The table lists 17 crystals of two elements with their elastic constant C33, Young's modulus and volume per atom, all calculated with PBE+D3(BJ) in GPAW.

| crystal | C33 (GPa) | Young's modulus (GPa) | volume per atom (Å³) |
|---|---|---|---|
| MnCl2 (P4_2/nmc) | 15.92 | 17.2 | 25.587 |
| SbI3 (P-31m) | 17.83 | 16.7 | 40.511 |
| ZnCl2 (P4_2/nmc) | 18.20 | 24.7 | 23.848 |
| CdCl2 (R-3m) | 22.98 | 27.0 | 24.854 |
| VI2 (CdI2 type) | 25.91 | 34.4 | 30.835 |
| VBr2 (CdI2 type) | 26.52 | 35.2 | 24.904 |
| SnS2 (P6_3mc) | 31.66 | 58.5 | 22.487 |
| InTe (R3m) | 34.33 | 35.9 | 34.749 |
| InTe (P-6m2) | 34.34 | 35.9 | 34.763 |
| GaTe (P6_3mc) | 35.28 | 43.6 | 29.880 |
| Sb2S3 (R-3m) | 40.82 | 63.0 | 23.519 |
| HfTe2 (P6_3mc) | 49.58 | 49.4 | 29.019 |
| Bi2Te3 (R-3m) | 50.05 | 59.1 | 33.426 |
| WS2 (CdI2 type) | 50.55 | 98.8 | 17.195 |
| BiTe (P-3m1) | 53.46 | 61.6 | 33.496 |
| WO2 (P6_3/mmc) | 59.51 | 156.6 | 11.508 |
| TaS2 (CdI2 type) | 62.53 | 97.8 | 18.458 |

Crystals with a higher elastic constant C33 mostly have a higher Young's modulus as well, though not in every case. InTe (P-6m2) and SnS2 go the other way. Although the elastic constant C33 of InTe (P-6m2) is higher (34.34 GPa versus 31.66 GPa), its Young's modulus of 35.9 GPa is lower than the 58.5 GPa found for SnS2. Of the crystals in the table, TaS2 has the highest elastic constant C33, 62.53 GPa, and MnCl2 the lowest, 15.92 GPa.